Volume per atom and formation energy of crystals of space group C2/m

This table gives calculated volume per atom and formation energy of 9 crystals of space group C2/m. The calculations were done with SevenNet-0+D3(BJ) in SevenNet 0.13.0.

```
crystal     volume per atom (Å³)  formation energy (eV/atom)
AlGaO3                     9.989                     -2.5464
ScAl2Cu3O6                10.793                     -2.1994
YAlSi2O7                  11.021                     -3.1419
ScGa2Cu3O6                11.665                     -1.7076
YScO3                     13.552                     -3.5668
ScIn2Cu3O6                13.565                     -1.5773
ZrHf4S10                  21.509                     -1.6756
MgZnCl4                   21.931                     -1.6465
Bi4Se3S3                  26.985                     -0.4431
```

No crystal in the table exceeds the volume per atom of Bi4Se3S3, 26.985 Å³, and none falls below that of AlGaO3, 9.989 Å³. For most crystals, the larger the volume per atom, the higher the formation energy. YScO3 and ScAl2Cu3O6 go against this. YScO3 has the larger volume per atom (13.552 Å³ against 10.793 Å³), yet its formation energy, -3.5668 eV/atom, is lower than that of ScAl2Cu3O6, -2.1994 eV/atom. With volumes per atom of 13.552 Å³ and 13.565 Å³, YScO3 and ScIn2Cu3O6 are close in volume per atom. Their formation energies, -3.5668 eV/atom and -1.5773 eV/atom, differ clearly. Going down the group in the series ScAl2Cu3O6 10.793 Å³, ScGa2Cu3O6 11.665 Å³, ScIn2Cu3O6 13.565 Å³, the volume per atom rises at each step.